For 9 chlorine-doped crystals we computed the change in volume per atom and distance to the site's neighbours with SevenNet-0+D3(BJ) in SevenNet, and the results are collected in the table.

| crystal | crystal structure | defect | change in volume (%) | mean distance to neighbours (Å) |
|---|---|---|---|---|
| ZrHf3Te3Se5 | Pm | Cl-doped, cell of 24 atoms | 0.03 | 2.676 |
| GaIn3Te2Se2 | P3m1 | Cl-doped, cell of 32 atoms | 0.53 | 2.694 |
| MgTe | wurtzite | Cl-doped, cell of 36 atoms | −1.87 | 2.554 |
| Ga3PO7 | R3m | Cl-doped, cell of 33 atoms | 2.72 | 1.979 |
| CrO3 | Ama2 | Cl-doped, cell of 32 atoms | 5.02 | 2.085 |
| Mo2Se3S | P3m1 | Cl-doped, cell of 24 atoms | 0.98 | 2.519 |
| WMo3SeS7 | P3m1 | Cl-doped, cell of 48 atoms | 0.33 | 2.526 |
| Cd8Se3S5 | P3m1 | Cl-doped, cell of 48 atoms | 0.58 | 2.784 |
| MoS2 | P6_3/mmc | Cl-doped, cell of 24 atoms | 0.67 | 2.508 |

The largest change in volume per atom belongs to Cl-doped CrO3 (5.02 %), the smallest change in volume per atom to Cl-doped MgTe (−1.87 %). If you compare two crystals from the table, the one with the larger change in volume per atom usually has the smaller distance to the site's neighbours. The tendency does not hold for Cl-doped Cd8Se3S5 and Cl-doped MgTe. The change in volume per atom of Cl-doped Cd8Se3S5 is larger, 0.58 % compared with −1.87 %, but its distance to the site's neighbours, 2.784 Å, is larger than that of Cl-doped MgTe, 2.554 Å.